The following table gathers 8 point defects in crystals that contain hafnium, together with their defect formation energy, outward shift of the neighbours, maximum shift of a host atom and density of states near the Fermi level as calculated at the PBEsol level in the unnamed code.

```
crystal     crystal structure                                                       defect  defect formation energy (eV)  mean outward shift of neighbours (Å)  max. shift of a host atom (Å)  DOS within 0.4 eV of the Fermi level (states/eV per atom)
HfB2                   P6/mmm                                  B vacancy, cell of 53 atoms                           3.5                                   0.1                           0.07                                                        0.1
HfPtTe2Se2                  –  Te vacancy (next to 1 Hf and 2 Pt), sheet, cell of 35 atoms                           1.3                                  −0.1                           0.65                                                        0.2
BaHfAs2                  R-3m                          Hf-on-Ba antisite, cell of 28 atoms                           1.9                                  −0.2                           0.19                                                        0.3
HfTaNb4N6                Amm2                   Nb vacancy (site 1 of 4), cell of 23 atoms                           3.1                                   0.1                           0.09                                                        0.3
Hf6C5                    C2/m                   Hf vacancy (site 2 of 2), cell of 32 atoms                           5.6                                   0.1                           0.13                                                        0.3
HfTi4N4                  I4/m                          Ti-on-Hf antisite, cell of 36 atoms                          −0.2                                  −0.1                           0.06                                                        0.5
Hf3P2                    Pnma                   Hf vacancy (site 1 of 3), cell of 39 atoms                           3.1                                   0.0                           0.11                                                        0.5
Hf6O                    P-31c                                  O vacancy, cell of 41 atoms                           0.1                                   0.0                           0.01                                                        0.7
```

The defect formation energy is highest for the Hf vacancy in Hf6C5, at 5.6 eV, and lowest for the Ti-on-Hf antisite in HfTi4N4, at −0.2 eV. Crystals with a larger outward shift of the neighbours tend to have a higher defect formation energy as well. Contrary to this tendency, the O vacancy in Hf6O has a larger outward shift of the neighbours than the Hf-on-Ba antisite in BaHfAs2 (0.0 Å against −0.2 Å), while its defect formation energy is lower (0.1 eV against 1.9 eV).

The defects are taken to be neutral, with energies given for atoms exchanged with the pure elements.